**The band gap, lattice parameter a and bulk modulus of crystals with the zinc-blende structure**

Using GPAW 26.7.0 with SCAN, the band gap, lattice parameter a and bulk modulus were calculated for each of 6 crystals with the zinc-blende structure, and the table records the results.

```
crystal  band gap (eV)   a (Å)  bulk modulus (GPa)
ZnSe              1.83  5.6425                  67
SiC               1.71  4.3610                 226
ZnTe              1.65  6.0685                  51
SnC               0.93  5.0393                 137
InAs              0.00  6.0830                  58
InSb              0.00  6.5015                  44
```

Crystals with a larger band gap mostly had a smaller lattice parameter a, though the tendency was not strict. Comparing ZnSe with SiC gave a counterexample. The band gap of ZnSe, 1.83 eV, was larger than that of SiC, 1.71 eV, whereas its lattice parameter a, 5.6425 Å, was larger than the 4.3610 Å found for SiC.